**Films that contain nickel: calculated surface energy and mean nearest-neighbour distance**

Listed below are 14 films that contain nickel together with their surface energy and mean nearest-neighbour distance, as calculated with MACE-MPA-0 using MACE 0.3.16.

```
crystal           crystal structure    film  surface energy (J/m²)  mean nearest-neighbour distance (Å)
Ni4Mo(001)                     I4/m   7.0 Å                    2.8                                2.511
TiNiSi(100)                    Pnma   6.2 Å                    2.6                                2.346
NiPdSiGe(010)                Pmn2_1   5.7 Å                    1.2                                2.382
Ni2AuIr(110)                   Pmmm   4.3 Å                    1.5                                2.544
Ni2Pd3PtSi3(010)               Amm2  21.2 Å                    1.7                                2.365
Ni3CuSn2(001)                  Immm   6.4 Å                    0.8                                2.576
MnInNi2(110)                Heusler   6.4 Å                    1.3                                2.549
Fe2Ni5(100)                    C2/m  15.0 Å                    2.4                                2.448
Ni3Sn3Bi(010)                    Cm   6.1 Å                    0.9                                2.597
In2Ni3Bi2(001)                 C2/m  15.7 Å                    0.6                                2.619
Ni3Bi4(001)                    C2/m  16.3 Å                    0.2                                2.648
NiCuAgSn(010)                P2_1/m   4.3 Å                    0.8                                2.585
In2Ni3Au(100)                  I4mm   3.9 Å                    1.0                                2.488
ZrNi(001)                      Cmcm  10.2 Å                    1.7                                2.602
```

The mean nearest-neighbour distance and the surface energy tend to move in opposite directions: where the mean nearest-neighbour distance is larger, the surface energy is mostly lower. ZrNi(001) and In2Ni3Au(100) run against this tendency. ZrNi(001) has the larger mean nearest-neighbour distance of the two (2.602 Å and 2.488 Å), while its surface energy is higher (1.7 J/m² and 1.0 J/m²).

A further exception is Ni4Mo(001) against Ni2Pd3PtSi3(010): its mean nearest-neighbour distance is larger (2.511 Å against 2.365 Å), yet its surface energy is higher (2.8 J/m² against 1.7 J/m²). A mean surface energy of 0.6 J/m² is found for the 3 crystals that contain bismuth, compared with 1.6 J/m² for the rest. With 2.8 J/m², the surface energy of Ni4Mo(001) is the highest in the table. That of Ni3Bi4(001), 0.2 J/m², is the lowest.